### Comparing bulk modulus, Young's modulus and density in crystals of three elements

The table below collects the bulk modulus, Young's modulus and density for 15 crystals of three elements, computed with SevenNet-0 in SevenNet 0.13.0.

| crystal | structure | bulk modulus (GPa) | Young's modulus (GPa) | density (g/cm³) |
|---|---|---|---|---|
| YTeO | Cmce | 86.4 | 70.27 | 6.1 |
| Sn2Sb2O7 | Fd-3m | 162.8 | 172.12 | 6.6 |
| In3SbAs2 | Cm | 39.6 | 36.81 | 5.4 |
| Hf4CN | P2/c | 161.8 | 147.61 | 12.5 |
| Ti3NbSi8 | Amm2 | 135.4 | 116.36 | 4.4 |
| Co3NiIr2 | C2/m | 234.4 | 190.51 | 14.1 |
| InCu4Ag | F-43m | 116.7 | 76.39 | 9.1 |
| YAlNi4 | P-6m2 | 136.5 | 156.97 | 6.8 |
| CrMo2B12 | Immm | 247.3 | 290.23 | 5.0 |
| TiTaAl4 | Imma | 112.6 | 69.78 | 5.8 |
| LaSmCl6 | P-6 | 32.5 | 42.95 | 4.0 |
| La4BiSb | I4mm | 52.3 | 40.35 | 7.3 |
| SiGe5N8 | R-3m | 230.7 | 316.54 | 6.0 |
| Ni3IrSi4 | Pm | 175.2 | 118.38 | 7.8 |
| Ge3Sn3N8 | P-6 | 119.2 | 124.12 | 5.5 |

Broadly, crystals with a higher bulk modulus also have a higher Young's modulus, though not every pair follows this. One exception is Ni3IrSi4 against YAlNi4: Ni3IrSi4 has the higher bulk modulus (175.2 GPa against 136.5 GPa), yet its Young's modulus is lower, 118.38 GPa against 156.97 GPa.

A pair worth pointing out is Co3NiIr2 and SiGe5N8, whose bulk modulus is nearly equal at 234.4 GPa and 230.7 GPa while their Young's modulus clearly isn't, at 190.51 GPa and 316.54 GPa. Nothing in the table has a Young's modulus above that of SiGe5N8, 316.54 GPa, or below that of In3SbAs2, 36.81 GPa.